## Calculated values of elastic constant C44 and shear modulus across crystals of three elements

For 11 crystals of three elements, we calculated the elastic constant C44 and shear modulus with PET-MAD-S 1.6, using UPET, and the results are collected in the table below.

| crystal | structure | C44 (GPa) | shear modulus (GPa) |
|---|---|---|---|
| HfNb5N6 | P-6m2 | 170.5 | 180.4 |
| GaIn4N5 | R-3m | 95.9 | 89.9 |
| Al10WMo | P312 | 93.2 | 88.4 |
| AlB4As5 | R3m | 77.8 | 87.9 |
| Sc3PbC | Pm-3m | 63.0 | 68.8 |
| TiNbSi2 | R-3m | 108.3 | 53.3 |
| GaAlP2 | P-4m2 | 62.8 | 48.2 |
| LiBe2Ge2 | P4/nmm | 29.7 | 35.4 |
| LaGaRu | P4/nmm | 15.3 | 27.5 |
| Cd2NF | R-3m | 17.7 | 26.7 |
| CaAs2C | R-3m | 2.4 | 5.1 |

The highest shear modulus in the table belongs to HfNb5N6 (180.4 GPa), and the lowest belongs to CaAs2C (5.1 GPa). In general, the shear modulus is higher where the elastic constant C44 is higher, although the trend is not strict. An exception is TiNbSi2: its elastic constant C44 is higher than that of Al10WMo (108.3 GPa against 93.2 GPa), yet its shear modulus is lower (53.3 GPa against 88.4 GPa). The mean shear modulus is 99.0 GPa among the 3 crystals that contain nitrogen and 51.8 GPa among the rest.